### Computed density of states near the Fermi level and substitution energy of point defects in crystals that contain tin

Calculations with optB88-vdW in CP2K gave the density of states near the Fermi level and substitution energy of 8 point defects in crystals that contain tin, which are listed in the table.

| crystal | crystal structure | defect | DOS within 0.4 eV of the Fermi level (states/eV per atom) | substitution energy (eV) |
|---|---|---|---|---|
| PtSnSe4 | P2/m | In-doped, cell of 24 atoms | 0.278 | -0.045 |
| Sn2TeS3 | P3m1 | As-doped, cell of 24 atoms | 0.344 | 1.283 |
| HfTiSn2S8 | Cm | Bi-doped, cell of 24 atoms | 0.210 | 0.581 |
| NbSnSe2S2 | P3m1 | Ta-doped, cell of 24 atoms | 0.388 | -0.087 |
| ReSnS4 | P-6m2 | Br-doped, cell of 24 atoms | 0.491 | 1.148 |
| GeSn | P3m1 | Bi-doped, cell of 24 atoms | 0.192 | 0.267 |
| Sn5C3 | P-43m | Bi-doped, cell of 32 atoms | 0.170 | 0.328 |
| Si2GeSn | P3m1 | Sb-doped, cell of 32 atoms | 0.127 | 0.540 |

Of all entries, As-doped Sn2TeS3 had the highest substitution energy, at 1.283 eV, and Ta-doped NbSnSe2S2 the lowest, at -0.087 eV. No clear connection between the density of states near the Fermi level and the substitution energy appeared in these data. Averaged over the 4 crystals that contain sulfur, the substitution energy was 0.731 eV. For the remaining crystals the mean was 0.273 eV. The defects were neutral, and their energies are for atoms exchanged with the pure elements.